## The formation energy and band gap of crystals that contain tin, as calculated

The table below gives the formation energy and band gap of 12 crystals that contain tin, as calculated with PBE in ABINIT 10.8.3. The mean atomic mass is listed for reference. It follows from the formula and is not a result of the calculations.

\begin{tabular}{lrrr}
\hline
crystal & mean atomic mass (u) & formation energy (eV/atom) & band gap (eV) \\
\hline
Mg2SiSnO6 (R3) & 29 & -2.317 & 3.38 \\
Ca2SnO4 (Pbam) & 38 & -2.446 & 2.72 \\
SiGe3Sn2N8 (Pm) & 43 & -0.045 & 1.26 \\
SnO2 (P3\_121) & 50 & -1.263 & 1.85 \\
Si3Sn (P3m1) & 51 & 0.150 & 0.00 \\
Zr3Sn3N8 (R3) & 53 & -0.491 & 1.03 \\
Zr3SnC4 (P-43m) & 55 & 0.041 & 0.30 \\
HfSnO4 (Pnc2) & 60 & -2.495 & 2.73 \\
SnS (Pnma) & 75 & -0.454 & 0.91 \\
W5Si9Sn (Fmm2) & 86 & -0.177 & 0.00 \\
GeSn (I-4m2) & 96 & 0.167 & 0.00 \\
SiSn3 (R3m) & 96 & 0.119 & 0.00 \\
\hline
\end{tabular}

- A tendency can be seen for the formation energy to be lower where the band gap is larger.
- This does not hold for SiGe3Sn2N8 and SnS. The band gap of SiGe3Sn2N8 is larger (1.26 eV against 0.91 eV), but its formation energy is higher, at -0.045 eV/atom against -0.454 eV/atom.
- The highest formation energy in the table is found for GeSn (0.167 eV/atom), and the lowest for HfSnO4 (-2.495 eV/atom).